The table lists 11 films with (100) faces. For each one it gives the work function, density of states near the Fermi level and surface energy. All values were calculated with PBEsol in CP2K 2026.2.

```
crystal        crystal structure    film  work function (eV)  DOS within 0.2 eV of the Fermi level (states/eV per atom)  surface energy (J/m²)
K2Au3(100)                  Immm   7.3 Å                 3.3                                                      0.349                  0.533
Sc2Ni2Sn(100)             P4/mbm  10.5 Å                 3.4                                                      0.560                  1.589
HfTiAg(100)                 I4mm   6.1 Å                 3.7                                                      1.272                  1.988
TiMo(100)                   Cmmm   9.4 Å                 3.7                                                      1.250                  2.759
Ti3Nb(100)                I4/mmm   3.9 Å                 4.2                                                      1.488                  1.820
NiGe(100)                   Pnma   5.3 Å                 4.2                                                      0.655                  1.773
CoRuSiGe(100)               P2_1  13.9 Å                 4.4                                                      0.517                  2.196
PdPtGe2(100)              Pmn2_1   5.5 Å                 4.6                                                      0.472                  1.398
PtIrGe2(100)              Pmn2_1   3.7 Å                 4.7                                                      0.734                  1.279
Cu3Sn(100)                  Pmmn   6.4 Å                 4.7                                                      0.380                  0.986
VNi3(100)                 I4/mmm   7.0 Å                 4.9                                                      1.213                  3.096
```

K2Au3(100) has the lowest density of states near the Fermi level of all entries. Ti3Nb(100) has the highest density of states near the Fermi level. Crystals with a higher surface energy tend to have a higher density of states near the Fermi level as well. The trend is not strict. For CoRuSiGe(100) the surface energy is 2.196 J/m², for PtIrGe2(100) it is 1.279 J/m². So CoRuSiGe(100) has the higher surface energy. But the density of states near the Fermi level of CoRuSiGe(100) (0.517 states/eV per atom) is lower than that of PtIrGe2(100) (0.734 states/eV per atom). Group the crystals by whether they contain titanium. The 3 that do have a mean density of states near the Fermi level of 1.337 states/eV per atom. Those that do not have a mean of 0.610 states/eV per atom.